Calculated work function and density of states near the Fermi level of films that contain titanium

Here I report calculated work function and density of states near the Fermi level for 12 films that contain titanium. All values come from RPBE calculations carried out in VASP. The geometries come from an earlier relaxation with PBE, not from the method used for the properties.

| crystal | crystal structure | film | work function (eV) | DOS within 0.2 eV of the Fermi level (states/eV per atom) |
|---|---|---|---|---|
| TiMo(010) | Cmmm | 21.0 Å | 4.457 | 1.224 |
| Ti2AlAs(100) | Imm2 | 6.9 Å | 3.226 | 0.973 |
| Ti2BrN(11-20) | P-6m2 | 9.3 Å | 3.632 | 0.801 |
| TiSi2(001) | Fddd | 8.6 Å | 3.547 | 0.771 |
| TiSiGe(001) | C2/c | 4.4 Å | 3.702 | 0.701 |
| TiAl2(100) | Cmmm | 9.8 Å | 4.101 | 0.674 |
| Ti2NbN3(010) | Immm | 4.3 Å | 2.625 | 0.589 |
| TiNiSiGe(100) | Pmn2_1 | 7.7 Å | 4.187 | 0.566 |
| ZrTiCS(11-20) | R3m | 5.0 Å | 3.432 | 0.545 |
| ZrTi2N3(110) | I4/mmm | 8.8 Å | 2.285 | 0.521 |
| ZrTiSi4(110) | F222 | 6.4 Å | 3.841 | 0.515 |
| TiWN2(10-10) | P-3m1 | 9.9 Å | 3.653 | 0.378 |

No consistent trend links the work function to the density of states near the Fermi level among these crystals. I find a mean density of states near the Fermi level of 0.527 states/eV per atom for the 3 crystals that contain zirconium, and of 0.742 states/eV per atom for all others.